### Effective electron mass and mean nearest-neighbour distance of sheets that contain tin

The table lists the effective electron mass and mean nearest-neighbour distance of 18 sheets that contain tin. All values were calculated with r2SCAN+rVV10 in VASP.

```
crystal,form,electron mass (mₑ),mean nearest-neighbour distance (Å)
SnSe2,4 layers,0.32,2.7115
SnPS3,2 layers,0.73,2.2012
PtSnSe4,2 layers,0.43,2.5517
PtSnSe2S2,single layer,0.45,2.4716
SnBiSbTe4,2 layers,0.13,3.0550
SnPbTe2,3 layers,0.12,2.9524
Sn2SeS,3 layers,0.97,2.6294
SnSe,single layer,0.17,2.6956
MgSnP2S6,single layer,0.67,2.1785
SnS2,single layer,0.37,2.5682
SnPb3O4,2 layers,0.49,2.2418
Ge5Sn3Se4S4,2 layers,0.32,2.5037
GeSnS3,single layer,0.51,2.2891
NbSn2BiO6,single layer,8.33,2.0650
Sn2SeS3,single layer,0.35,2.5905
SnSeS,2 layers,0.34,2.6258
GeSn2Se3S3,2 layers,0.35,2.5449
SnSb2Te4,single layer,0.11,3.0558
```

NbSn2BiO6 has the largest effective electron mass, with 8.33 mₑ. SnSb2Te4 has the smallest, with 0.11 mₑ. The effective electron mass and the mean nearest-neighbour distance tend to move in opposite directions. There may be exceptions. The tendency does not hold for Sn2SeS and Ge5Sn3Se4S4. The effective electron mass of Sn2SeS is 0.97 mₑ, that of Ge5Sn3Se4S4 is 0.32 mₑ. The mean nearest-neighbour distance of Sn2SeS is 2.6294 Å, that of Ge5Sn3Se4S4 is 2.5037 Å, so it is larger for Sn2SeS.